The table lists the c-axis Drude plasma energy and maximum zone-centre phonon frequency without LO shift of 9 crystals of space group P3m1, calculated with PBEsol in the unnamed code.

| crystal | c-axis Drude plasma energy (eV) | max. phonon at Γ, no LO shift (cm⁻¹) |
|---|---|---|
| Ti2Ta2CN | 3.188 | 658.8 |
| TiGa2Ag | 2.865 | 244.7 |
| NiCuSn | 6.290 | 229.0 |
| InAu2PdSb | 4.856 | 152.3 |
| HfTaC | 4.547 | 614.6 |
| AlNiRu | 3.572 | 372.9 |
| ZrWC | 1.745 | 630.5 |
| InNiAuSn | 5.073 | 231.0 |
| In2CuAg | 7.791 | 195.8 |

The highest c-axis Drude plasma energy in the table belongs to In2CuAg, the lowest c-axis Drude plasma energy to ZrWC. On the whole, a higher c-axis Drude plasma energy goes with a lower maximum zone-centre phonon frequency without LO shift. NiCuSn and InAu2PdSb depart from this pattern. The c-axis Drude plasma energy is higher for NiCuSn (6.290 eV) than for InAu2PdSb (4.856 eV), yet the maximum zone-centre phonon frequency without LO shift of NiCuSn, at 229.0 cm⁻¹, is higher than the 152.3 cm⁻¹ found for InAu2PdSb. A mean c-axis Drude plasma energy of 5.907 eV is found for the 3 crystals that contain indium, compared with 3.701 eV for the rest.